Here we list band gap, effective electron mass and volume per atom for 6 crystals of space group Cmc2_1. The calculations used r2SCAN+rVV10 and were run in VASP. Unlike the other values, the mean atomic mass does not come from the calculations. It is fixed by the formula.

| crystal | band gap (eV) | mean atomic mass (u) | electron mass (mₑ) | volume per atom (Å³) |
|---|---|---|---|---|
| ScHO2 | 4.96 | 19.5 | 1.67 | 10.5 |
| Na2S3 | 1.49 | 28.4 | 0.51 | 20.6 |
| Na2Se2S | 0.99 | 47.2 | 0.39 | 23.2 |
| Na2Se3 | 0.81 | 56.6 | 0.39 | 24.0 |
| Cs2S3 | 1.66 | 72.4 | 0.65 | 33.5 |
| Sn4Te3S | 0.62 | 111.2 | 0.19 | 30.7 |

Sorting by volume per atom roughly sorts by mean atomic mass too. Crystals with a larger volume per atom mostly have a higher mean atomic mass. Compare Cs2S3 and Sn4Te3S. Cs2S3 has the larger volume per atom, 33.5 Å³ against 30.7 Å³. But its mean atomic mass is lower, 72.4 u against 111.2 u.